### Formation energy and mean nearest-neighbour distance for crystals of space group C2/m

For 12 crystals of space group C2/m, the table lists formation energy and mean nearest-neighbour distance as calculated at the PBE+D3(BJ) level in GPAW 26.7.0. The mean atomic mass needs no calculation. I derived it from the formula of each crystal.

| crystal | mean atomic mass (u) | formation energy (eV/atom) | mean nearest-neighbour distance (Å) |
|---|---|---|---|
| P2TeO8 | 28.87 | -1.4660 | 1.579 |
| NbSbF8 | 36.67 | -2.5710 | 1.972 |
| As4TeSeO4 | 57.03 | -0.5245 | 2.042 |
| ZrHfN2Cl2 | 61.44 | -1.9506 | 2.322 |
| Zn3Bi2S2Cl8 | 64.12 | -0.9833 | 2.550 |
| NbWSeS3 | 75.32 | -0.9708 | 2.441 |
| YCI | 75.94 | -1.1047 | 2.244 |
| AgBiCl4 | 76.44 | -0.8791 | 2.724 |
| AsPTe3 | 97.74 | 0.0418 | 2.683 |
| VPt2Se6 | 101.66 | -0.4073 | 2.516 |
| BiBr3 | 112.17 | -0.9808 | 2.885 |
| Bi2Sb4Te7Se2 | 130.41 | -0.1930 | 3.003 |

As a rule, a higher formation energy goes with a higher mean atomic mass in this table, with some exceptions. As4TeSeO4 goes against this. Its formation energy is higher than that of YCI (-0.5245 eV/atom against -1.1047 eV/atom), yet its mean atomic mass is lower (57.03 u against 75.94 u).